## Data brief on crystals that contain vanadium: densities of states near the Fermi level

This brief covers 10 crystals that contain vanadium. The densities of states near the Fermi level in the table come from my PBEsol calculations in FLEUR. All calculations start from structures relaxed with r2SCAN. Unlike the other columns, the mean atomic mass follows from the formula alone.

| crystal | structure | DOS within 0.2 eV of the Fermi level (states/eV per atom) | mean atomic mass (u) |
|---|---|---|---|
| HfV4N5 | I4/m | 0.5 | 45.23 |
| TaVCN | R-3m | 0.4 | 64.48 |
| NbV2C | Cmcm | 0.5 | 51.70 |
| VMoAs2 | P3m1 | 0.6 | 74.18 |
| V3Cr5 | P4/mmm | 0.6 | 51.60 |
| V3Sn | Pm-3n | 1.6 | 67.88 |
| V3Ru | Cmcm | 0.6 | 63.47 |
| Sr2VO4 | I4/mmm | 0.3 | 41.45 |
| NbVO4 | Cmmm | 0.7 | 34.64 |
| V3Mo5 | Im-3m | 0.6 | 79.07 |

Across this table, knowing the mean atomic mass says little about the density of states near the Fermi level. For density of states near the Fermi level, the range runs from 0.3 states/eV per atom for Sr2VO4 up to 1.6 states/eV per atom for V3Sn.